**Crystals that contain zinc: mean nearest-neighbour distance, minimum optical phonon frequency and formation energy**

We calculated the mean nearest-neighbour distance, minimum optical phonon frequency and formation energy of 7 crystals that contain zinc. The method was SevenNet-0, and the program was SevenNet 0.13.0. The mean atomic mass is given for reference. It is obtained from the formula, not from the calculations.

| crystal | mean nearest-neighbour distance (Å) | min. optical phonon at Γ (cm⁻¹) | mean atomic mass (u) | formation energy (eV/atom) |
|---|---|---|---|---|
| La6ZnInC2 (P4/mmm) | 2.817 | -43.07 | 103.8 | -0.28 |
| Zn2Hg2Te3Se (Pm) | 2.647 | 19.09 | 124.2 | -0.35 |
| Mg2ZnCd3S6 (P2/m) | 2.534 | -80.05 | 53.6 | -0.78 |
| Zn3Ni4Si3 (Pm) | 2.356 | 65.30 | 51.5 | -0.40 |
| ZnCdF4 (I4_1/amd) | 2.249 | -171.09 | 42.3 | -2.14 |
| ZnCu5O6 (P-3m1) | 2.127 | -229.52 | 39.9 | -0.58 |
| NaZnHF2 (Pmmm) | 2.049 | -99.12 | 25.5 | -1.57 |

Of all crystals listed, Zn3Ni4Si3 has the highest minimum optical phonon frequency (65.30 cm⁻¹). ZnCu5O6 has the lowest minimum optical phonon frequency (-229.52 cm⁻¹). Crystals with a higher minimum optical phonon frequency tend to have a higher mean atomic mass. The trend is not strict. An example against the trend is Zn3Ni4Si3. Its minimum optical phonon frequency of 65.30 cm⁻¹ exceeds the -43.07 cm⁻¹ of La6ZnInC2. Its mean atomic mass of 51.5 u is nonetheless lower than that of La6ZnInC2, which is 103.8 u.

Negative values in the phonon table stand for imaginary frequencies. An imaginary frequency shows that the structure is not stable in this form.